The table below gives the shear modulus and minimum direct gap of 7 crystals with the half-Heusler structure that contain bismuth, calculated with PBEsol in VASP.

```
crystal  shear modulus (GPa)  minimum direct gap (eV)
HfCoBi                  71.9                      1.4
ZrCoBi                  69.4                      1.7
NbFeBi                  62.1                      1.3
TiCoBi                  59.8                      1.6
TaRuBi                  57.0                      0.9
HfRhBi                  56.0                      0.3
VFeBi                   29.6                      1.0
```

At 1.7 eV, the minimum direct gap of ZrCoBi is the largest in the set. At the other end is HfRhBi, with 0.3 eV. Crystals with a larger minimum direct gap tend to have a higher shear modulus as well. Compare ZrCoBi with HfCoBi: the minimum direct gap is 1.7 eV for ZrCoBi and 1.4 eV for HfCoBi, so ZrCoBi has the larger minimum direct gap. Its shear modulus, however, is lower, 69.4 GPa against 71.9 GPa.